### Computed transverse speed of sound and entropy at 298 K of crystals of three elements

Here we have 8 crystals of three elements. Their transverse speed of sound and entropy at 298 K were computed with PET-OMAD-S, using UPET 0.3.1.

| crystal | transverse speed of sound (km/s) | entropy at 298 K (J/(K·mol of atoms)) |
|---|---|---|
| Ta2AlB6 (R-3m) | 4.15 | 15 |
| AlCuO2 (P6_3/mmc) | 3.87 | 17 |
| GaAlP2 (P3m1) | 3.62 | 25 |
| GaB2Sb3 (P3m1) | 2.55 | 28 |
| TiRu6Mo (P4/mmm) | 3.25 | 32 |
| In4SbAs3 (P3m1) | 1.97 | 41 |
| SrCaTe2 (P4/mmm) | 2.21 | 44 |
| BaPdAs (P-6m2) | 1.65 | 45 |

Looking at the transverse speed of sound, Ta2AlB6 sits at the top with 4.15 km/s, while BaPdAs is at the bottom with 1.65 km/s. The transverse speed of sound and the entropy at 298 K tend to move in opposite directions: where the transverse speed of sound is higher, the entropy at 298 K is mostly lower. The tendency does not hold for TiRu6Mo and GaB2Sb3. The transverse speed of sound is 3.25 km/s for TiRu6Mo and 2.55 km/s for GaB2Sb3, while the entropy at 298 K is 32 J/(K·mol of atoms) and 28 J/(K·mol of atoms) respectively, so the entropy at 298 K of TiRu6Mo is higher. Averaged over the 3 crystals that contain aluminium, the transverse speed of sound is 3.88 km/s, compared with 2.33 km/s for the rest.